We report the density, formation energy and mean nearest-neighbour distance of 10 crystals of space group I4/mmm that contain cadmium. All values were computed with PET-OMat-S in UPET 0.3.1.

```
crystal,density (g/cm³),formation energy (eV/atom),mean nearest-neighbour distance (Å)
Cd4CBr4,6.413,-0.1559,2.68
CdGe4S5,4.607,-0.2653,2.67
Tl2CdCl4,4.944,-1.2020,2.76
ZrCd2,8.095,-0.1118,3.11
Cd2Sn2PbS5,5.766,-0.4647,2.73
HfCd3,9.991,0.1264,3.06
Cd3Se2S,6.393,-0.4839,2.77
Cd3TeSe2,6.750,-0.3960,2.84
Cs2CdCl4,3.480,-1.8087,2.90
Cd2Pt10AsP,16.464,-0.2904,2.57
```

- A higher formation energy usually goes with a higher density in this set.
- CdGe4S5 and Cd3Se2S form an exception. CdGe4S5 leads in formation energy, with −0.2653 eV/atom against −0.4839 eV/atom. Its density is lower nonetheless, with 4.607 g/cm³ against 6.393 g/cm³.
- At 0.1264 eV/atom, HfCd3 shows the highest formation energy of the set. Cs2CdCl4 shows the lowest, with −1.8087 eV/atom.